Computed Fermi velocity and lattice parameter c across crystals of the NiAs type

For 7 crystals of the NiAs type we calculated the Fermi velocity and lattice parameter c with PBEsol in GPAW 26.7.0, and the results are in the table below.

\begin{tabular}{lrr}
\hline
crystal & mean Fermi velocity (×10⁵ m/s) & c (Å) \\
\hline
InS & 6.800 & 6.9754 \\
MoAs & 5.159 & 6.7095 \\
LaTe & 3.814 & 8.0252 \\
PtPb & 8.188 & 5.4722 \\
PtSi & 8.843 & 5.2765 \\
CoPt & 3.632 & 8.4569 \\
TaP & 3.844 & 6.7024 \\
\hline
\end{tabular}

There is a rough trend that the lattice parameter c is smaller where the Fermi velocity is higher. InS and TaP go the other way. Although the Fermi velocity of InS (6.800 ×10⁵ m/s) is higher than that of TaP (3.844 ×10⁵ m/s), the lattice parameter c of InS (6.9754 Å) is larger than that of TaP (6.7024 Å). Looking at the 3 crystals that contain platinum, their Fermi velocity averages 6.888 ×10⁵ m/s. The other crystals average 4.904 ×10⁵ m/s.